# Calculated values of longitudinal speed of sound and elastic constant C44 for crystals that contain tungsten

The table reports longitudinal speed of sound and elastic constant C44 for 9 crystals that contain tungsten. These values were not measured but calculated, with PET-OMat-S in UPET. No calculation is required for the mean atomic mass, which is determined by the formula.

```
crystal,longitudinal speed of sound (km/s),C44 (GPa),mean atomic mass (u)
CaWO4 (I4_1/a),4.071,22.2,48.0
Ga12W (Im-3),3.371,28.1,78.5
Ta3W (P4/mmm),3.901,37.5,181.7
TaW (CsCl type),4.276,60.4,182.4
CoW4P (P4/mcc),5.051,89.8,137.5
RuWSi (half-Heusler),5.622,94.3,104.3
HfWMo2N2 (P4mm),5.986,121.7,97.0
Re3W (P4/mmm),4.662,130.7,185.6
WMoN2 (P-3m1),7.156,279.2,77.0
```

A broad positive relation between longitudinal speed of sound and elastic constant C44 is seen: the crystals with a higher longitudinal speed of sound mostly show a higher elastic constant C44. Counter to the trend, RuWSi shows an elastic constant C44 of 94.3 GPa, which is lower than the 130.7 GPa found for Re3W, even though RuWSi has the higher longitudinal speed of sound (5.622 km/s against 4.662 km/s). The elastic constant C44 is highest for WMoN2 (279.2 GPa) and lowest for CaWO4 (22.2 GPa).